Density of states near the Fermi level, mean nearest-neighbour distance and density of crystals of space group Amm2 that contain germanium, calculated values

Using GPAW 26.7.0 with PBEsol, the density of states near the Fermi level, mean nearest-neighbour distance and density were calculated for 9 crystals of space group Amm2 that contain germanium, and the results are collected below. The values of mean atomic mass derive from the composition, not from the calculations.

```
crystal	DOS within 0.2 eV of the Fermi level (states/eV per atom)	mean nearest-neighbour distance (Å)	density (g/cm³)	mean atomic mass (u)
Y2Re4GeSnC2	0.65	2.22	11.4	114
NiIrGe	0.65	2.36	13.6	108
Cu4SiGeSb4	0.45	2.43	7.1	84
Pd5RuGe3	0.52	2.48	10.6	95
Au4SiGeSb4	0.37	2.60	9.9	138
WMoSi3Ge	0.11	2.61	8.8	73
Ag4SiGeSb4	0.34	2.64	7.3	102
Ca2GeSn	0.50	2.93	4.2	68
Ba2SiGe	0.35	2.97	5.0	94
```

Among the crystals listed, Ba2SiGe has the largest mean nearest-neighbour distance (2.97 Å) and Y2Re4GeSnC2 the smallest (2.22 Å). A higher density is, for the most part, accompanied by a smaller mean nearest-neighbour distance. The tendency does not hold for Au4SiGeSb4 compared with Cu4SiGeSb4. Although the density of Au4SiGeSb4 is higher, 9.9 g/cm³ as opposed to 7.1 g/cm³, its mean nearest-neighbour distance of 2.60 Å is larger than the 2.43 Å of Cu4SiGeSb4. The mean nearest-neighbour distance is not monotonic along the series Cu4SiGeSb4 2.43 Å, Ag4SiGeSb4 2.64 Å, Au4SiGeSb4 2.60 Å, in which only one element changes down its group.